The table lists the change in volume per atom and distance to the site's neighbours of 9 point defects in crystals that contain aluminium. I calculated all values with r2SCAN in VASP 6.6.1.

| crystal | crystal structure | defect | change in volume (%) | mean distance to neighbours (Å) |
|---|---|---|---|---|
| AlN | rock salt | 12.5% Er | 9.961 | 2.19 |
| Al5W3 | Pmmm | 20% Cd | 5.363 | 2.89 |
| Al3GaP4 | Pmn2_1 | 16.7% Sn | 3.339 | 2.59 |
| AlGa2N3 | P3m1 | 16.7% C | 2.040 | 2.01 |
| TiAl | WC type | Pb-doped, cell of 36 atoms | 1.714 | 2.95 |
| Al3SbAsP | P3m1 | Se-doped, cell of 24 atoms | 1.210 | 2.60 |
| Al5Ga3N8 | Cm | 6.25% C | 1.078 | 1.95 |
| TiAl3 | Cu3Au type | Nb-doped, cell of 32 atoms | 0.160 | 2.81 |
| AlIn3Sb2P2 | Cm | Ga-doped, cell of 32 atoms | 0.102 | 2.53 |

Of the crystals in the table, Pb-doped TiAl has the largest distance to the site's neighbours, at 2.95 Å, and Al5Ga3N8 with 6.25% C has the smallest distance to the site's neighbours, at 1.95 Å. There is no clear trend linking the change in volume per atom to the distance to the site's neighbours in these results. I split the table into the 3 crystals that contain nitrogen and the others. The mean distance to the site's neighbours is 2.05 Å in the first group and 2.73 Å in the second.